### Crystals of space group P4mm: density and volume per atom

The table lists the density and volume per atom of 9 crystals of space group P4mm, calculated with PBE in VASP 6.6.1. Mean atomic mass comes from the formula, not from the calculations.

| crystal | density (g/cm³) | mean atomic mass (u) | volume per atom (Å³) |
|---|---|---|---|
| Mn6ZnHgCN | 8.41 | 62 | 12.272 |
| Ga2InAsP2 | 5.39 | 65 | 20.084 |
| Ga2BiSb | 7.31 | 118 | 26.695 |
| LaCeTa2Se2 | 8.49 | 133 | 26.047 |
| Co2CuPd | 9.65 | 72 | 12.386 |
| MgTiO3 | 3.08 | 24 | 12.940 |
| Hf3SiCN3 | 11.01 | 77 | 11.643 |
| CaSc2Si2 | 2.07 | 37 | 29.889 |
| Ta3SbSe10 | 3.88 | 104 | 44.425 |

Of all entries, Ta3SbSe10 has the largest volume per atom, at 44.425 Å³, while Hf3SiCN3 has the smallest, at 11.643 Å³. Where the density is higher, the volume per atom tends to be smaller.

Compare Ga2BiSb and MgTiO3: the density is 7.31 g/cm³ against 3.08 g/cm³, so higher for Ga2BiSb, but the volume per atom of Ga2BiSb, 26.695 Å³, is larger than the 12.940 Å³ of MgTiO3. Ga2BiSb is denser than MgTiO3 despite its larger volume per atom, because its atoms are heavier on average (118 u against 24 u). With density 8.41 g/cm³ for Mn6ZnHgCN and 8.49 g/cm³ for LaCeTa2Se2, the two are close, yet their volumes per atom differ clearly: 12.272 Å³ against 26.047 Å³.

Calculations of this kind leave open whether all these crystals can be made. Some are known only on paper.